Calculated values of density of states near the Fermi level, defect formation energy, maximum shift of a host atom and outward shift of the neighbours for 8 barium vacancies follow. Method: PBE. Program: VASP 6.6.1.

| crystal | crystal structure | defect | DOS within 0.4 eV of the Fermi level (states/eV per atom) | defect formation energy (eV) | max. shift of a host atom (Å) | mean outward shift of neighbours (Å) |
|---|---|---|---|---|---|---|
| Ba3Ca | P6_3/mmc | Ba vacancy, cell of 23 atoms | 1.773 | 1.1 | 0.2 | -0.028 |
| Ba3Ti2TaO9 | P4/mmm | Ba vacancy (site 1 of 2), cell of 29 atoms | 0.000 | 3.7 | 0.2 | 0.037 |
| BaPd2As2 | I4/mmm | Ba vacancy, cell of 24 atoms | 0.566 | 3.5 | 0.1 | 0.005 |
| Ba2ZrNbO6 | Fm-3m | Ba vacancy, cell of 29 atoms | 0.136 | 2.5 | 0.1 | 0.052 |
| BaSrZn2Ge2 | P-6m2 | Ba vacancy, cell of 23 atoms | 0.415 | 2.8 | 0.1 | -0.017 |
| CsBaSb4 | Pm | Ba vacancy, cell of 35 atoms | 0.411 | 3.2 | 0.5 | -0.037 |
| Ba2TiNbO6 | P4/mmm | Ba vacancy, cell of 29 atoms | 0.117 | 3.5 | 0.2 | 0.043 |
| Ba3N | P6_3/mcm | Ba vacancy, cell of 23 atoms | 0.825 | 0.8 | 0.4 | 0.349 |

In most cases, the density of states near the Fermi level is lower where the defect formation energy is higher. One case against the trend: for the Ba vacancy in BaPd2As2 the defect formation energy is 3.5 eV and the density of states near the Fermi level is 0.566 states/eV per atom, for the Ba vacancy in Ba2ZrNbO6 the defect formation energy is 2.5 eV and the density of states near the Fermi level is 0.136 states/eV per atom. The higher defect formation energy here comes with the higher density of states near the Fermi level. For the Ba vacancy in Ba3Ti2TaO9 the defect formation energy is 3.7 eV, the highest defect formation energy listed. For the Ba vacancy in Ba3N it is 0.8 eV, the lowest defect formation energy listed. Defect energies are for neutral defects and for atoms exchanged with the pure elements.